This report covers 13 crystals that contain magnesium. Their volume per atom and density were obtained from PBE calculations carried out with VASP 6.6.1. The mean atomic mass is not a calculated property here. It is taken straight from the composition given by the formula.

\begin{tabular}{lrrr}
\hline
crystal & volume per atom (Å³) & mean atomic mass (u) & density (g/cm³) \\
\hline
MgSn6N (P312) & 25.6 & 94 & 6.079 \\
Mg3CdSe4 (P4/mmm) & 21.9 & 63 & 4.759 \\
MgZnTe2 (P-4m2) & 32.0 & 86 & 4.471 \\
Mg2GeN2 (I4/mmm) & 11.9 & 30 & 4.155 \\
Mg2Zr3 (Pm-3m) & 26.7 & 64 & 4.004 \\
Mg3Zn2O (R-3m) & 15.9 & 37 & 3.826 \\
MgSnO2 (P4\_2/mmc) & 23.5 & 44 & 3.089 \\
Mg2O3 (R-3c) & 11.1 & 19 & 2.883 \\
MgZrH4 (P6/mmm) & 12.5 & 20 & 2.647 \\
Mg5Se (R-3m) & 22.8 & 33 & 2.429 \\
RbMgH2 (P6\_3/mmc) & 19.4 & 28 & 2.387 \\
CaMg4 (Pm-3m) & 30.5 & 27 & 1.493 \\
MgH2 (I4\_1/amd) & 11.4 & 9 & 1.275 \\
\hline
\end{tabular}

The largest volume per atom belongs to MgZnTe2 (32.0 Å³), the smallest volume per atom to Mg2O3 (11.1 Å³). If you compare two crystals from the table, the one with the larger volume per atom usually also has the higher mean atomic mass. Compare CaMg4 with Mg3CdSe4. Although CaMg4 has a larger volume per atom (30.5 Å³ versus 21.9 Å³), its mean atomic mass is lower (27 u versus 63 u). Of the crystals in the table, 3 contain hydrogen. Their mean volume per atom is 14.4 Å³, while the others have a mean of 22.2 Å³.